**The surface energy and mean nearest-neighbour distance of films that contain cadmium**

The table below lists the surface energy and mean nearest-neighbour distance of 7 films that contain cadmium. All values were calculated with PET-MAD-S 1.6 in UPET 0.3.1.

```
crystal	crystal structure	film	surface energy (J/m²)	mean nearest-neighbour distance (Å)
ScCd(110)	CsCl type	14.8 Å	1.240	3.042
MgCdS2(11-20)	R-3m	15.2 Å	0.902	2.558
LiCd(111)	Fd-3m	11.6 Å	0.685	2.798
CdZnS2(11-20)	P3m1	6.0 Å	0.439	2.332
Zn2CdHgS4(010)	Cm	5.9 Å	0.373	2.330
Cd3TeSe2(10-10)	P6_3mc	11.4 Å	0.262	2.652
Be2CdHgS4(11-20)	P3m1	7.5 Å	0.119	2.212
```

As a general tendency, the mean nearest-neighbour distance is larger where the surface energy is higher. The trend is not followed by CdZnS2(11-20) and Cd3TeSe2(10-10). The surface energy of CdZnS2(11-20) is higher (0.439 J/m², against 0.262 J/m² for Cd3TeSe2(10-10)), while the mean nearest-neighbour distance of CdZnS2(11-20), at 2.332 Å, is smaller than the 2.652 Å of Cd3TeSe2(10-10). The highest surface energy belongs to ScCd(110) (1.240 J/m²), and the lowest to Be2CdHgS4(11-20) (0.119 J/m²).